The shear modulus, mean nearest-neighbour distance, bulk modulus and Poisson's ratio of 9 crystals that contain platinum were calculated with EAM by means of LAMMPS. The values are reported in the table below.

| crystal | structure | shear modulus (GPa) | mean nearest-neighbour distance (Å) | bulk modulus (GPa) | Poisson's ratio |
|---|---|---|---|---|---|
| AlPtMo6 | P-4m2 | 103.40 | 2.6014 | 231.45 | 0.306 |
| FeNi6Pt | P4/mmm | 71.00 | 2.4892 | 185.78 | 0.331 |
| Co3Ni4Pt | P2/m | 69.27 | 2.4793 | 187.94 | 0.336 |
| Fe2Co3Ni6Pt | Pm | 65.76 | 2.4773 | 177.30 | 0.335 |
| PdPt | P4/mmm | 63.98 | 2.7435 | 268.64 | 0.390 |
| Fe2Ni4CuPt | P2/m | 61.21 | 2.5107 | 163.78 | 0.334 |
| FePt2Mo | Pmmm | 58.75 | 2.6583 | 218.16 | 0.376 |
| Fe3Co3Ni3Pd2Pt | Pm | 51.13 | 2.5217 | 158.35 | 0.354 |
| TiPt | CsCl type | 27.62 | 2.7871 | 169.65 | 0.423 |

Crystals with a higher Poisson's ratio tend to have a lower shear modulus. An exception is provided by Co3Ni4Pt and Fe2Ni4CuPt. The Poisson's ratio is higher for Co3Ni4Pt, at 0.336 compared with 0.334, yet the shear modulus of Co3Ni4Pt is higher, at 69.27 GPa compared with 61.21 GPa. The 5 crystals that contain nickel have a mean Poisson's ratio of 0.338, while the mean for the remaining crystals is 0.374.